The numbers below are calculated, not measured. They give elastic constant C33, linear thermal expansion coefficient at 300 K and minimum direct gap for 14 crystals of space group R-3m, from PBEsol runs in Quantum ESPRESSO.

| crystal | C33 (GPa) | linear thermal expansion at 300 K (×10⁻⁶/K) | minimum direct gap (eV) |
|---|---|---|---|
| CdHgO2 | 275.7 | 8.1 | 0.4 |
| KScO2 | 207.2 | 12.3 | 4.1 |
| SrHgO2 | 193.6 | 8.1 | 2.9 |
| KYO2 | 145.8 | 12.4 | 4.2 |
| BaHgO2 | 140.1 | 6.9 | 2.7 |
| NaYO2 | 122.0 | 14.6 | 4.4 |
| Ca2BrN | 108.1 | 16.0 | 2.3 |
| KLaO2 | 94.7 | 14.3 | 3.8 |
| Ba2CuIO2 | 65.7 | 11.5 | 2.1 |
| Ca2PI | 57.2 | 18.3 | 1.8 |
| Ca2PCl | 56.3 | 23.2 | 1.6 |
| Ca2AsI | 51.8 | 19.9 | 1.7 |
| RbYTe2 | 51.1 | 17.1 | 2.0 |
| KLaTe2 | 37.4 | 18.1 | 2.0 |

For linear thermal expansion coefficient at 300 K, Ca2PCl is at the top with 23.2 ×10⁻⁶/K. BaHgO2 is at the bottom with 6.9 ×10⁻⁶/K. Linear thermal expansion coefficient at 300 K and elastic constant C33 tend to go opposite ways. Where the linear thermal expansion coefficient at 300 K is larger, the elastic constant C33 is usually lower. Compare KScO2 with BaHgO2. KScO2 has a larger linear thermal expansion coefficient at 300 K (12.3 ×10⁻⁶/K against 6.9 ×10⁻⁶/K). Its elastic constant C33, though, is higher: 207.2 GPa against 140.1 GPa. Of these crystals, 3 contain mercury. Their mean linear thermal expansion coefficient at 300 K is 7.7 ×10⁻⁶/K, against 16.2 ×10⁻⁶/K for the rest.